Calculated formation energy and Young's modulus of crystals that contain carbon

The formation energy and Young's modulus of 8 crystals that contain carbon are shown below. They were computed with the unnamed code at the PBE level.

| crystal | structure | formation energy (eV/atom) | Young's modulus (GPa) |
|---|---|---|---|
| Si4Ge4SnC | Imm2 | 0.2465 | 124.2 |
| Ag2CS3 | Cmc2_1 | 0.1282 | 24.0 |
| NbSiC2 | P6_3mc | 0.1041 | 241.4 |
| Si14GeC | P-42m | 0.0810 | 161.2 |
| Sc4C3N | Pm-3m | −0.6076 | 227.4 |
| Zr2NbMoC4 | C2/m | −0.6303 | 457.0 |
| TaNbCN | Pmm2 | −0.7117 | 458.2 |
| ZrNbCN | P4mm | −1.0638 | 396.4 |

The formation energy ranges from −1.0638 eV/atom for ZrNbCN to 0.2465 eV/atom for Si4Ge4SnC. Most crystals with a higher formation energy show a lower Young's modulus.

Si4Ge4SnC goes against this tendency when set beside Ag2CS3. Its formation energy is higher (0.2465 eV/atom against 0.1282 eV/atom). Its Young's modulus is higher (124.2 GPa against 24.0 GPa). The 3 crystals that contain nitrogen have a mean formation energy of −0.7944 eV/atom. The others have a mean of −0.0141 eV/atom.